PET-MAD-S 1.6 calculations in UPET gave the volume per atom and density listed here for 7 crystals of space group Cmmm. The mean atomic mass needed no calculation beyond the formula.

<table>
<tr><th>crystal</th><th>mean atomic mass (u)</th><th>volume per atom (Å³)</th><th>density (g/cm³)</th></tr>
<tr><td>MgPdF4</td><td>34</td><td>12.363</td><td>4.6</td></tr>
<tr><td>Ti4CN</td><td>36</td><td>12.694</td><td>4.7</td></tr>
<tr><td>ZrHfO4</td><td>56</td><td>12.696</td><td>7.3</td></tr>
<tr><td>NbMoSi4</td><td>50</td><td>13.870</td><td>6.0</td></tr>
<tr><td>VCoSe4</td><td>71</td><td>19.113</td><td>6.2</td></tr>
<tr><td>HfSnSe4</td><td>102</td><td>26.486</td><td>6.4</td></tr>
<tr><td>Hg4Te3S</td><td>152</td><td>27.630</td><td>9.1</td></tr>
</table>

- On the whole, a higher mean atomic mass went with a larger volume per atom in this table.
- The comparison of ZrHfO4 with NbMoSi4 ran the other way. With 56 u against 50 u, ZrHfO4 had the higher mean atomic mass, yet its volume per atom of 12.696 Å³ was smaller than the 13.870 Å³ of NbMoSi4.
- The largest volume per atom was found for Hg4Te3S, at 27.630 Å³. The smallest volume per atom was that of MgPdF4, at 12.363 Å³.